## Table of elastic constant C12, formation energy and density for crystals of space group R-3m

Each row is one of 12 crystals of space group R-3m. The columns hold the elastic constant C12, formation energy and density. We calculated them in MACE 0.3.16 with MACE-MPA-0.

| crystal | C12 (GPa) | formation energy (eV/atom) | density (g/cm³) |
|---|---|---|---|
| Cd2Ag4AuPd | 74.1 | −0.10 | 10.9 |
| TiCo4Mo | 139.0 | −0.13 | 8.5 |
| Fe2Ni2Pt | 131.9 | −0.01 | 11.1 |
| Sc5In2N7 | 112.6 | −1.30 | 5.5 |
| CoNiRu2 | 185.5 | 0.19 | 10.5 |
| Sc2AsS | 42.6 | −1.64 | 4.3 |
| Al6P2C3 | 92.0 | −0.20 | 2.7 |
| LaZrN2 | 86.6 | −1.59 | 7.3 |
| Cu7Mo6 | 216.0 | 0.18 | 9.7 |
| Y4GaAgHg2 | 46.5 | −0.49 | 7.8 |
| InAgAuPd | 92.7 | −0.23 | 12.1 |
| CaLu2ZrCu4 | 51.7 | −0.16 | 7.7 |

In most cases a higher elastic constant C12 goes with a higher formation energy. The tendency does not always hold. For Sc5In2N7 the elastic constant C12 is 112.6 GPa, for Cd2Ag4AuPd it is 74.1 GPa. The formation energy of Sc5In2N7 is −1.30 eV/atom, which is lower than the −0.10 eV/atom of Cd2Ag4AuPd. Cu7Mo6 has the highest elastic constant C12 in the table, at 216.0 GPa. Sc2AsS has the lowest elastic constant C12, at 42.6 GPa.